Calculations with r2SCAN in the unnamed plane-wave code gave the mean nearest-neighbour distance and work function of 8 films that contain silver. These values are collected in the table.

| crystal | crystal structure | film | mean nearest-neighbour distance (Å) | work function (eV) |
|---|---|---|---|---|
| Ag2O3(110) | Fdd2 | 8.1 Å | 1.885 | 5.701 |
| AlCoAg(110) | I4mm | 6.1 Å | 2.448 | 4.668 |
| Zn2CdCu2AgPt2(110) | – | 9 Å, Cd at the surface | 2.595 | 4.601 |
| Ni3Ag2Sn2(010) | Cm | 8.0 Å | 2.500 | 4.510 |
| CuAg2Sn(100) | Pmn2_1 | 6.9 Å | 2.788 | 4.481 |
| AlAg8(001) | I4/mmm | 4.1 Å | 2.774 | 4.310 |
| Y4InAgHg2(11-20) | R-3m | 5.2 Å | 3.038 | 3.522 |
| Th2Ag(101) | I4/mcm | 4.5 Å | 3.078 | 3.225 |

In most pairs of crystals, the one with the larger mean nearest-neighbour distance has the smaller work function. Check Zn2CdCu2AgPt2(110) and Ni3Ag2Sn2(010) for yourself. Zn2CdCu2AgPt2(110) has the larger mean nearest-neighbour distance (2.595 Å, against 2.500 Å for Ni3Ag2Sn2(010)), yet its work function (4.601 eV) is larger than that of Ni3Ag2Sn2(010) (4.510 eV). The mean nearest-neighbour distance is largest for Th2Ag(101) and smallest for Ag2O3(110). The values are 3.078 Å and 1.885 Å.